Mean nearest-neighbour distance, band gap and ionisation energy of films with (110) faces that contain fluorine

We calculated the mean nearest-neighbour distance, band gap and ionisation energy of 8 films with (110) faces that contain fluorine with PBEsol, using VASP. The results are given in the table.

```
crystal,crystal structure,film,mean nearest-neighbour distance (Å),band gap (eV),ionisation energy (eV)
Rb2SiF6(110),Fm-3m,8.9 Å,1.97,6.6,8.11
MgF2(110),rutile,6.5 Å,1.93,6.0,9.14
Sn2IF3(110),Cmcm,4.1 Å,2.29,2.7,5.67
Cs2PtF6(110),Fm-3m,12.7 Å,2.20,2.4,6.48
Cs2PdF6(110),Fm-3m,9.5 Å,2.17,2.0,7.14
Rb2NiF6(110),Fm-3m,11.9 Å,2.03,1.4,7.71
Cs2NiF6(110),Fm-3m,12.5 Å,2.07,1.4,7.40
Na3Cu2F5(110),I4/mmm,4.8 Å,2.03,1.0,4.10
```

Where the mean nearest-neighbour distance is larger, the ionisation energy is usually lower. The tendency does not hold for Cs2PdF6(110) and Na3Cu2F5(110). Although the mean nearest-neighbour distance of Cs2PdF6(110) is larger (2.17 Å against 2.03 Å), its ionisation energy is higher (7.14 eV against 4.10 eV). At 2.29 Å, the mean nearest-neighbour distance of Sn2IF3(110) is the largest in the set. The mean nearest-neighbour distance of MgF2(110) is the smallest, at 1.93 Å.